Here we have 7 crystals that contain gold, and the table gives their minimum optical phonon frequency, maximum zone-centre phonon frequency without LO shift, minimum direct gap and mean nearest-neighbour distance as we calculate them with PBEsol in the unnamed plane-wave code.

\begin{tabular}{lrrrr}
\hline
crystal & min. optical phonon at Γ (cm⁻¹) & max. phonon at Γ, no LO shift (cm⁻¹) & minimum direct gap (eV) & mean nearest-neighbour distance (Å) \\
\hline
MgAu2SiSe3S (Cm) & -39.4 & 428 & 0.38 & 2.318 \\
Al3AuAs2Se2 (P-4m2) & -27.3 & 384 & 0.45 & 2.459 \\
Au4SO (P-43m) & 33.4 & 541 & 1.09 & 2.083 \\
ZnAu2O4 (I4\_1/amd) & 53.5 & 700 & 1.40 & 1.961 \\
Ca2AuBrO2 (R-3m) & 70.5 & 600 & 2.77 & 2.261 \\
AlGa2Au3O6 (C2/m) & 100.0 & 673 & 0.50 & 1.977 \\
LiAuF6 (R-3) & 106.3 & 615 & 2.16 & 1.928 \\
\hline
\end{tabular}

Al3AuAs2Se2 has the largest mean nearest-neighbour distance in the table, 2.459 Å, and LiAuF6 has the smallest, 1.928 Å. The table shows a clear tendency. Crystals whose mean nearest-neighbour distance is larger mostly have a maximum zone-centre phonon frequency without LO shift that is lower. Compare ZnAu2O4 with LiAuF6. With 1.961 Å against 1.928 Å, ZnAu2O4 has the larger mean nearest-neighbour distance, yet its maximum zone-centre phonon frequency without LO shift of 700 cm⁻¹ comes out higher than the 615 cm⁻¹ we find for LiAuF6. The table lists the phonon frequencies, and a minus sign marks an imaginary one. Any imaginary frequency tells us this form of the structure is unstable.